# Values of minimum direct gaps obtained for crystals of two elements

The following table contains the minimum direct gaps of 6 crystals of two elements. These values were obtained by calculation with r2SCAN+rVV10, run in the unnamed plane-wave code. The structures used here had previously been relaxed with r2SCAN. The column of mean atomic mass followed from the formula alone and was not part of the calculated results.

```
crystal          mean atomic mass (u)  minimum direct gap (eV)
MnF2 (P4_2/mnm)                  31.0                    2.951
FeF2 (P4_2/mnm)                  31.3                    1.272
NaSb (P2_1/c)                    72.4                    0.872
SiC (R3m)                        20.0                    3.486
NiF2 (P4_2/mnm)                  32.2                    3.084
CoF2 (P4_2/mnm)                  32.3                    1.792
```

A smaller minimum direct gap was usually found in the crystals whose mean atomic mass was higher. This tendency did not hold for NiF2 and MnF2. Although NiF2 had the higher mean atomic mass (32.2 u against 31.0 u), its minimum direct gap of 3.084 eV was larger than the 2.951 eV of MnF2. The crystals MnF2 and FeF2 had nearly the same mean atomic mass (31.0 u and 31.3 u) but clearly different values of minimum direct gap (2.951 eV and 1.272 eV).